**Crystals that contain molybdenum and their calculated density, formation energy and mean nearest-neighbour distance**

Listed in this table are 8 crystals that contain molybdenum, together with their density, formation energy and mean nearest-neighbour distance. All values were calculated with optB88-vdW using CP2K.

| crystal | density (g/cm³) | formation energy (eV/atom) | mean nearest-neighbour distance (Å) |
|---|---|---|---|
| W3Mo (Ama2) | 16.446 | 0.0973 | 2.610 |
| MoC (NiAs type) | 8.623 | -0.1191 | 2.190 |
| ZrTiMo2Si4 (Pmm2) | 5.701 | -0.2304 | 2.583 |
| ZrHfMo2Si4 (Pmm2) | 7.064 | -0.2396 | 2.609 |
| Ti2NbMoC4 (R3m) | 6.569 | -0.6756 | 2.185 |
| TiMo3Se8 (P-6m2) | 6.111 | -0.7370 | 2.572 |
| NbMoSe4 (Cm) | 6.334 | -0.7513 | 2.586 |
| Hf2MoSnS8 (P3m1) | 5.306 | -1.2080 | 2.539 |

The density ranges from 5.306 g/cm³ for Hf2MoSnS8 to 16.446 g/cm³ for W3Mo. As a rule, the density and the formation energy rise together in this table, although individual crystals may depart from this. An exception is found in Ti2NbMoC4 and ZrTiMo2Si4. The density of Ti2NbMoC4 is higher (6.569 g/cm³ against 5.701 g/cm³), but its formation energy, at -0.6756 eV/atom, is lower than that of ZrTiMo2Si4, at -0.2304 eV/atom.